For this table I ran the unnamed code with r2SCAN on 13 films with (110) faces that contain cobalt and took their density of states near the Fermi level and net spin moment per atom from the output. Before these calculations I had relaxed the crystal structures with PBEsol.

```
crystal             crystal structure                    film  DOS within 0.2 eV of the Fermi level (states/eV per atom)  net moment per atom (μB)
MnFe2Co(110)                     P4mm                   7.9 Å                                                      0.852                      2.60
Fe5Co4Ni(110)                  P4/mmm                   7.9 Å                                                      0.453                      2.24
Fe2CoNi2(110)                  I4/mmm                   7.0 Å                                                      0.952                      1.82
MnFeCo2Ni2Pt2(110)                  –  8 Å, Fe at the surface                                                      0.724                      1.62
MnGaCo2(110)                  Heusler                   8.0 Å                                                      0.766                      1.35
MnCoNiSi(110)                       –  8 Å, Ni at the surface                                                      0.464                      1.24
CoPd(110)                        Pmmm                   8.5 Å                                                      0.731                      1.14
MnAlGaCo(110)                       –  8 Å, Ga at the surface                                                      0.457                      0.94
CoNiRu2(110)                     Pmmm                   8.4 Å                                                      1.124                      0.56
La2Co3(110)                      Cmce                   8.5 Å                                                      0.831                      0.43
AlCoCu(110)                      I4mm                   6.0 Å                                                      0.499                      0.43
In2CoNi(110)                   P4/mmm                   6.6 Å                                                      0.807                      0.29
Zn4CoNiPt2(110)                     –  9 Å, Co at the surface                                                      0.320                      0.24
```

There is no pattern I can make out linking density of states near the Fermi level to net spin moment per atom for these crystals. With a density of states near the Fermi level of 0.453 states/eV per atom, Fe5Co4Ni(110) is close to MnAlGaCo(110) at 0.457 states/eV per atom. Their net spin moments per atom, though, are 2.24 μB and 0.94 μB. I get the largest net spin moment per atom for MnFe2Co(110) (2.60 μB) and the smallest net spin moment per atom for Zn4CoNiPt2(110) (0.24 μB).